**Calculated minimum direct gap, electron affinity and ionisation energy across films that contain silicon**

Here are 15 films that contain silicon with their minimum direct gap, electron affinity and ionisation energy. None of these numbers were measured. They come from LDA calculations run in the unnamed code.

```
crystal	crystal structure	film	minimum direct gap (eV)	electron affinity (eV)	ionisation energy (eV)
In2SiS(11-20)	R3m	8.5 Å	0.3	4.7	5.027
SiSn2C(11-20)	R3m	3.8 Å	0.4	4.4	4.677
Mg4SiGe(101)	P4/mmm	10.9 Å	0.5	3.1	3.475
SiGe3(11-20)	R3m	7.9 Å, H-capped	1.1	3.5	4.578
Si2Ge3Sn(11-20)	P3m1	8.0 Å, H-capped	1.1	3.5	4.639
Si2Ge3C(100)	Imm2	3.6 Å	1.1	4.4	5.204
SiGe(11-20)	P3m1	6.0 Å, H-capped	1.4	3.4	4.797
SnSiO4(010)	Cmmm	12.7 Å	1.8	5.9	7.560
ZrSi3O8(100)	Cmmm	8.9 Å	2.0	5.1	7.028
Si3Ge2(001)	C2/m	5.4 Å, H-capped	2.0	3.3	5.277
SiS2(110)	I-42d	13.3 Å	2.3	4.6	6.830
SiO2(001)	rutile	9.4 Å	2.6	4.3	6.845
SiGeN2O(100)	P2_1	14.3 Å	3.2	3.9	7.023
MgSiO3(11-20)	R-3	7.1 Å	3.6	3.4	6.937
Li2SiO3(110)	Cmc2_1	13.7 Å	4.7	2.6	7.108
```

Li2SiO3(110) has the largest minimum direct gap in the table, at 4.7 eV. In2SiS(11-20) has the smallest, at 0.3 eV. The minimum direct gap and the ionisation energy tend to rise together. Where the minimum direct gap is larger, the ionisation energy is usually higher too.

Not every crystal fits. SiGe3(11-20) has a larger minimum direct gap than In2SiS(11-20), 1.1 eV against 0.3 eV. Yet its ionisation energy is lower, 4.578 eV against 5.027 eV. The 6 crystals that contain oxygen have a mean minimum direct gap of 3.0 eV. The others average 1.1 eV.